**Table: gap between filled and empty levels and change in volume per atom of point defects in crystals that contain phosphorus**

Values of gap between filled and empty levels and change in volume per atom were calculated for 12 point defects in crystals that contain phosphorus using HSE06 in the unnamed plane-wave code and are tabulated here.

| crystal | crystal structure | defect | gap between filled and empty levels (eV) | change in volume (%) |
|---|---|---|---|---|
| AuPO4 | C2/c | 12.5% Se | 2.5 | 14.60 |
| Zn2PN3 | Cmc2_1 | 25% Sb | 3.2 | 5.77 |
| AlP | zinc blende | 12.5% Br | 1.3 | 3.97 |
| CuPN2 | I-42d | 10% Mo | 1.9 | 2.85 |
| GaP | zinc blende | 3.7% Bi | 2.0 | 1.73 |
| Mg2PN3 | Cmc2_1 | 12.5% As | 4.9 | 1.36 |
| CdP2 | Pna2_1 | In-doped, cell of 24 atoms | 0.0 | 0.79 |
| Mg2InPN4 | Pmn2_1 | Hg-doped, cell of 64 atoms | 1.0 | 0.57 |
| SrRuP2O8 | C2/m | 3.12% N | 2.0 | 0.20 |
| Sr2ZnBiP | P2_1/m | Sn-doped, cell of 30 atoms | 0.0 | −0.17 |
| RhP2 | P2_1/c | Fe-doped, cell of 36 atoms | 0.0 | −1.20 |
| Ba2MgP2 | Ibam | O-doped, cell of 30 atoms | 0.0 | −2.43 |

The gap between filled and empty levels mostly increases along with the change in volume per atom, with some exceptions. Compare AlP with 12.5% Br and Mg2PN3 with 12.5% As: the change in volume per atom is 3.97 % for AlP with 12.5% Br and 1.36 % for Mg2PN3 with 12.5% As, so AlP with 12.5% Br has the larger change in volume per atom. Its gap between filled and empty levels is nevertheless smaller, at 1.3 eV against 4.9 eV. The comparison of In-doped CdP2 with SrRuP2O8 with 3.12% N gives another exception. Although In-doped CdP2 has a larger change in volume per atom (0.79 % versus 0.20 %), its gap between filled and empty levels is smaller: 0.0 eV against 2.0 eV for SrRuP2O8 with 3.12% N. A mean gap between filled and empty levels of 2.8 eV is found for the 4 crystals that contain nitrogen. The other crystals average 1.0 eV.